Calculated net spin moment per atom and volume per atom of crystals of three elements

Using VASP at the PBE+U level, we calculated the net spin moment per atom and volume per atom of 15 crystals of three elements. The results are tabulated below.

```
crystal    structure  net moment per atom (μB)  volume per atom (Å³)
Mn2Ag2F7        Imma                      0.82                 14.67
EuGa9Fe2      P6/mmm                      0.58                 17.76
MnGeO3           R-3                      0.00                 10.95
GdIn6Au4        Fddd                      0.00                 23.99
Mg6VO8        I4/mmm                      0.07                 10.21
GdPd4As6        C2/c                      0.65                 19.99
ScNi2F8        I-42m                      0.45                 11.26
MnTl4O4          P-1                      0.00                 20.34
Cs3Co5O9        P31m                      0.23                 25.53
Fe2MoO6     P4_2/mnm                      0.00                 10.98
Cr2GeO4   I2_12_12_1                      0.00                 12.33
K5Fe3O6        I-42d                      0.21                 18.81
Mn2RuO4         Cmce                      0.00                 11.65
Ni2SO6      P4_2/mnm                      0.44                  9.43
GdIr9Ge2    I4_1/amd                      0.59                 16.16
```

Within this set, knowing the volume per atom of a crystal says little about its net spin moment per atom.